**Calculated elastic constant C11, longitudinal speed of sound and shear modulus of crystals of space group P4/mmm**

Using PET-OMat-S in UPET, we calculated the elastic constant C11, longitudinal speed of sound and shear modulus of 13 crystals of space group P4/mmm, and the results are collected in the table below. The mean atomic mass in the table is not a calculated result, but follows directly from each formula.

```
crystal     C11 (GPa)  longitudinal speed of sound (km/s)  mean atomic mass (u)  shear modulus (GPa)
ZrVC2             445                                8.57                 41.55               163.84
LaAl2BiO6         315                                6.83                 49.78               121.08
HfTiRu4Si4        271                                5.76                 74.30                58.81
Ti2GaMo           220                                5.58                 65.35                57.76
Al4CoNiPt2        238                                5.17                 76.96                62.13
Mn2CdSi           199                                4.53                 62.59                28.19
MnGa2Ru           162                                4.52                 73.86                46.95
HfAl              178                                4.38                102.74                52.44
FePd3             216                                4.35                 93.78                56.49
Ni2AuSn           210                                4.08                108.27                42.28
ZnPbS2             90                                3.83                 84.17                28.77
In2Ni             125                                3.81                 96.11                30.38
AlPbAsSe           90                                3.77                 97.02                28.10
```

On the whole, crystals with a higher shear modulus also have a higher elastic constant C11, though the rule is not strict. The trend is not without exceptions. The shear modulus of MnGa2Ru is higher than that of Mn2CdSi, 46.95 GPa compared with 28.19 GPa, but the elastic constant C11 of MnGa2Ru is lower: 162 GPa against 199 GPa. Another pair that goes against the trend is HfAl and Ni2AuSn. Although HfAl has a higher shear modulus (52.44 GPa, against 42.28 GPa for Ni2AuSn), its elastic constant C11 is lower: 178 GPa as opposed to 210 GPa.